The following table gives calculated values for 18 germanium vacancies. The density of states near the Fermi level and defect formation energy were computed with PBE, and all runs were performed with VASP 6.6.1.

```
crystal	crystal structure	defect	DOS within 0.4 eV of the Fermi level (states/eV per atom)	defect formation energy (eV)
MoGe2	Pnma	Ge vacancy (10-fold site), cell of 23 atoms	0.457	3.02
Ge	diamond	Ge vacancy, cell of 31 atoms	0.238	2.43
MoSiGe	I4mm	Ge vacancy, cell of 26 atoms	0.405	2.37
Ge3Sn	P-4m2	Ge vacancy (next to 4 Ge), cell of 31 atoms	0.289	2.21
FeGe	P6/mmm	Ge vacancy (site 1 of 2), cell of 35 atoms	0.779	2.16
Si2Ge5Sn	P3m1	Ge vacancy (site 4 of 5), cell of 31 atoms	0.209	2.06
Ge5Sn3	Amm2	Ge vacancy (site 3 of 4), cell of 31 atoms	0.277	1.54
Ge2Sn	P3m1	Ge vacancy (next to 4 Ge), cell of 23 atoms	0.249	1.50
Ge3Pb	P-4m2	Ge vacancy (next to 4 Ge), cell of 31 atoms	0.360	1.45
NaAlGe	P4/nmm	Ge vacancy, cell of 23 atoms	0.213	1.42
Ge5C	C2/m	Ge vacancy (site 4 of 5), cell of 23 atoms	0.259	1.32
GeSn	P2_1/m	Ge vacancy (next to 4 Sn), cell of 23 atoms	0.260	1.26
CaAl2GeC	P3m1	Ge vacancy, cell of 29 atoms	0.265	1.10
Si3Ge4Sn	R3m	Ge vacancy (site 4 of 4), cell of 31 atoms	0.188	1.00
Si2GeSnC2	P3m1	Ge vacancy, cell of 23 atoms	0.179	0.35
Si2GeC	Pmm2	Ge vacancy, cell of 31 atoms	0.186	0.25
Ge3C	R3m	Ge vacancy (next to 1 C), cell of 27 atoms	0.184	0.04
Si2Ge3C3	P3m1	Ge vacancy (site 2 of 3), cell of 31 atoms	0.143	-1.94
```

The highest defect formation energy in the table belongs to the Ge vacancy in MoGe2 (3.02 eV), the lowest to the Ge vacancy in Si2Ge3C3 (-1.94 eV). Where the density of states near the Fermi level is higher, the defect formation energy is usually higher too. The Ge vacancy in Ge3Pb and the Ge vacancy in Ge form an exception: the higher density of states near the Fermi level belongs to the Ge vacancy in Ge3Pb (0.360 states/eV per atom, compared with 0.238 states/eV per atom), whereas its defect formation energy (1.45 eV) is lower than that of the Ge vacancy in Ge (2.43 eV). Averaged over the 6 crystals that contain carbon, the defect formation energy is 0.19 eV. For the remaining crystals the mean is 1.87 eV.

The defects are neutral, and their energies refer to atoms exchanged with the pure elements.